# Calculated density, volume per atom and formation energy for crystals that contain aluminium

For 15 crystals that contain aluminium, we calculated the density, volume per atom and formation energy with PET-MAD-S 1.6, using UPET 0.3.1. The results are collected in the following table. The mean atomic mass in the table is not a calculated result. It follows directly from the formula.

<table>
<tr><th>crystal</th><th>structure</th><th>mean atomic mass (u)</th><th>density (g/cm³)</th><th>volume per atom (Å³)</th><th>formation energy (eV/atom)</th></tr>
<tr><td>Mg10Al3Cd</td><td>Cm</td><td>31</td><td>2.423</td><td>21.359</td><td>-0.01</td></tr>
<tr><td>Nb6AlGa</td><td>P-4m2</td><td>82</td><td>7.783</td><td>17.445</td><td>-0.24</td></tr>
<tr><td>AlGa6Sb7</td><td>R3m</td><td>93</td><td>5.307</td><td>29.003</td><td>-0.24</td></tr>
<tr><td>AlGa2Sb3</td><td>Imm2</td><td>89</td><td>5.051</td><td>29.131</td><td>-0.24</td></tr>
<tr><td>Al2In2Sb3P</td><td>Pmm2</td><td>85</td><td>4.777</td><td>29.542</td><td>-0.28</td></tr>
<tr><td>Ba5Al9</td><td>R-3m</td><td>66</td><td>3.973</td><td>27.752</td><td>-0.29</td></tr>
<tr><td>Al3InSb2P2</td><td>Cm</td><td>63</td><td>4.007</td><td>25.967</td><td>-0.38</td></tr>
<tr><td>Ti3Nb2Al11</td><td>P4mm</td><td>39</td><td>4.101</td><td>15.845</td><td>-0.42</td></tr>
<tr><td>TiAlMo2C2</td><td>P6_3/mmc</td><td>48</td><td>6.591</td><td>12.209</td><td>-0.52</td></tr>
<tr><td>Li2AlAgN2</td><td>Pmn2_1</td><td>29</td><td>4.645</td><td>10.531</td><td>-0.52</td></tr>
<tr><td>Hf2Al3C4</td><td>P6_3/mmc</td><td>54</td><td>7.637</td><td>11.741</td><td>-0.66</td></tr>
<tr><td>VAlN</td><td>P4/nmm</td><td>31</td><td>4.640</td><td>10.966</td><td>-0.70</td></tr>
<tr><td>AlGa2N3</td><td>Cm</td><td>35</td><td>5.219</td><td>11.055</td><td>-1.00</td></tr>
<tr><td>CaAlGaSe4</td><td>I-4</td><td>65</td><td>3.990</td><td>26.910</td><td>-1.25</td></tr>
<tr><td>LiZnAlF6</td><td>P312</td><td>24</td><td>3.967</td><td>9.920</td><td>-3.31</td></tr>
</table>

On the whole, a larger volume per atom tends to come with a higher mean atomic mass. Mg10Al3Cd and Hf2Al3C4 go against this tendency. With a volume per atom of 21.359 Å³, Mg10Al3Cd is above Hf2Al3C4 (11.741 Å³), while the mean atomic mass of Mg10Al3Cd, 31 u, is lower than that of Hf2Al3C4, 54 u. The mean volume per atom is 28.411 Å³ for the 4 crystals that contain antimony and 15.976 Å³ for all others. Al2In2Sb3P has the largest volume per atom of all entries (29.542 Å³), while LiZnAlF6 has the smallest (9.920 Å³).